Crystals that contain selenium, with calculated band gap, density and volume per atom

The table lists 11 crystals that contain selenium with their band gap, density and volume per atom. All values were calculated with r2SCAN+SOC in the unnamed code.

```
crystal	structure	band gap (eV)	density (g/cm³)	volume per atom (Å³)
FeSe2	Pnnm	0.764	7.190	16.46
ZnCu2PbSe2S2	Fmm2	0.000	5.825	22.16
In2CuAsSe2	I-4m2	0.000	5.626	25.88
Hg2TeSe	R3m	0.000	7.846	32.16
Hg4SeS3	P3m1	0.000	7.624	26.61
Be4HgSe4S	Imm2	2.019	5.207	18.64
HgSe	wurtzite	0.000	7.932	29.26
InAgSe2	I-42d	0.356	5.631	28.06
Li2Se	antifluorite	3.354	2.876	17.87
In2CuBiSe2	I-4m2	0.000	6.317	28.92
GaCu2BSe4	I-4	1.260	5.633	19.29
```

The highest density in the table belongs to HgSe, at 7.932 g/cm³. The lowest belongs to Li2Se, at 2.876 g/cm³. A higher density tends to go with a smaller band gap. The rule does not hold for every pair. FeSe2 and In2CuAsSe2 go against this tendency. FeSe2 has the higher density of the two (7.190 g/cm³ against 5.626 g/cm³). Yet its band gap is larger (0.764 eV against 0.000 eV).

The calculations cover crystals that may never have been made. Some of them exist only on paper.